Worked example: Fermi velocity and density of states near the Fermi level of crystals that contain aluminium

Let us work through a set of 12 crystals that contain aluminium. Their Fermi velocity and density of states near the Fermi level were calculated with SIESTA at the PBE level and are listed below. Before these calculations, the crystal structures had been relaxed with PBEsol. One column is different: the mean atomic mass is simply taken from the formula of each crystal.

```
crystal,structure,mean Fermi velocity (×10⁵ m/s),DOS within 0.2 eV of the Fermi level (states/eV per atom),mean atomic mass (u)
AlInSbP,Pmm2,9.574,0.36,74
AlPt,CsCl type,9.520,0.33,111
AlCu,WC type,8.632,0.23,45
AlNiCuAg,P4mm,6.922,0.38,64
AlMoN2,R-3m,6.167,0.29,38
AlGaNiRu,P4mm,5.291,0.35,64
Ta2AlC,R-3m,4.093,0.65,100
AlW,Cmcm,3.947,0.61,105
TiAlRu2,P4/mmm,3.892,0.62,69
NbAlPtRu,P4mm,3.886,0.72,104
TiAlCuAg,P4mm,3.653,0.68,62
VAl,WC type,3.595,0.67,39
```

If we sort by density of states near the Fermi level, NbAlPtRu comes out on top with 0.72 states/eV per atom and AlCu ends up last with 0.23 states/eV per atom. As a rule, a higher density of states near the Fermi level tends to come with a lower Fermi velocity in this table, though not in every case.

An exception appears with AlInSbP and AlMoN2. Although AlInSbP has the higher density of states near the Fermi level (0.36 states/eV per atom against 0.29 states/eV per atom), its Fermi velocity of 9.574 ×10⁵ m/s is higher than the 6.167 ×10⁵ m/s of AlMoN2. Likewise, compare AlNiCuAg with AlGaNiRu. Although AlNiCuAg has the higher density of states near the Fermi level of the two (0.38 states/eV per atom against 0.35 states/eV per atom), its Fermi velocity is higher (6.922 ×10⁵ m/s against 5.291 ×10⁵ m/s).